### Table of Young's modulus, transverse speed of sound and minimum optical phonon frequency: crystals of space group P31m

The Young's modulus, transverse speed of sound and minimum optical phonon frequency below were calculated for 12 crystals of space group P31m with PBEsol, using VASP.

| crystal | Young's modulus (GPa) | transverse speed of sound (km/s) | min. optical phonon at Γ (cm⁻¹) |
|---|---|---|---|
| Al5InP6 | 107 | 3.83 | 81.6 |
| Hg6TeS5 | 41 | 1.39 | 22.2 |
| Si5PbC6 | 369 | 5.51 | 156.3 |
| Sc5AlN6 | 185 | 4.37 | 204.6 |
| Be5CdTe6 | 83 | 2.48 | 52.7 |
| MgZn2Cd3O6 | 69 | 2.05 | 68.9 |
| Mg3Zn2CdSe3S3 | 52 | 2.24 | 60.7 |
| B6Sb5P | 226 | 4.06 | 97.0 |
| Mg3Zn2CdO6 | 102 | 2.86 | 110.0 |
| Sc3Al2InN6 | 151 | 3.69 | 145.4 |
| Y3Al2InN6 | 119 | 3.00 | 116.2 |
| Al6P5N | 127 | 4.44 | 108.9 |

The highest minimum optical phonon frequency belongs to Sc5AlN6 (204.6 cm⁻¹), the lowest to Hg6TeS5 (22.2 cm⁻¹). As Young's modulus rises, minimum optical phonon frequency mostly rises too. Compare B6Sb5P with Y3Al2InN6. With 226 GPa, B6Sb5P has the higher Young's modulus (against 119 GPa), yet its minimum optical phonon frequency of 97.0 cm⁻¹ is lower than the 116.2 cm⁻¹ of Y3Al2InN6. Mean minimum optical phonon frequency: 143.8 cm⁻¹ for the 4 crystals that contain nitrogen, 81.2 cm⁻¹ for the rest.